**Results for crystals that contain tantalum: density, formation energy and volume per atom**

Here are the density, formation energy and volume per atom of 9 crystals that contain tantalum. None of these values is taken from experiment: each comes from my own MACE-MPA-0 calculation in MACE 0.3.16.

| crystal | density (g/cm³) | formation energy (eV/atom) | volume per atom (Å³) |
|---|---|---|---|
| Ta2CN (P3m1) | 12.366 | −0.4598 | 13.0 |
| TaW3Si5 (Cm) | 11.119 | −0.2430 | 14.5 |
| Ta2Sn2O7 (Fd-3m) | 7.668 | −2.4011 | 14.0 |
| Ta2WC3 (I4/mmm) | 14.713 | −0.3824 | 10.9 |
| TaNb3B3C (R3m) | 8.705 | −0.5914 | 12.0 |
| HfTa3O8 (P4/mmm) | 11.131 | −2.8102 | 10.6 |
| TaBiS4 (Cmmm) | 5.799 | −0.5382 | 24.7 |
| SrLi2Ta2S7 (I4/mmm) | 4.357 | −1.1373 | 21.8 |
| LaTaZn2N4 (I-4m2) | 7.921 | −0.5757 | 13.3 |

In most cases, the crystal with the larger volume per atom has the lower density. One counterexample is TaW3Si5 compared with LaTaZn2N4. Its volume per atom is larger (14.5 Å³ versus 13.3 Å³), while its density is higher (11.119 g/cm³ versus 7.921 g/cm³).

TaW3Si5 is denser than LaTaZn2N4 although it has the larger volume per atom, because its atoms are heavier on average: 97.0 u against 63.3 u. The 3 crystals that contain carbon have a mean volume per atom of 12.0 Å³. For the others the mean is 16.5 Å³.